# Calculated lattice parameter a and lattice parameter b for crystals of space group Cmcm that contain tellurium

This covers 7 crystals of space group Cmcm that contain tellurium. The lattice parameter a and lattice parameter b in the table were all obtained from PBE+U calculations in VASP.

```json
[
  {"crystal": "RbGd2Au3Te5", "a (Å)": 4.555, "b (Å)": 17.53},
  {"crystal": "CsGdCdTe3", "a (Å)": 4.584, "b (Å)": 17.36},
  {"crystal": "CsLi3Gd2Te5", "a (Å)": 4.550, "b (Å)": 16.55},
  {"crystal": "CsGd2Ag3Te5", "a (Å)": 4.615, "b (Å)": 16.47},
  {"crystal": "RbGd2Ag3Te5", "a (Å)": 4.607, "b (Å)": 16.28},
  {"crystal": "BaGdAgTe3", "a (Å)": 4.555, "b (Å)": 15.17},
  {"crystal": "BaGdCuTe3", "a (Å)": 4.468, "b (Å)": 14.97}
]
```

The lattice parameter a ranges from 4.468 Å for BaGdCuTe3 up to 4.615 Å for CsGd2Ag3Te5. I don't see any clear relation between the lattice parameter a and the lattice parameter b in this table. The 3 crystals that contain silver have a mean lattice parameter a of 4.592 Å. The rest come to 4.539 Å.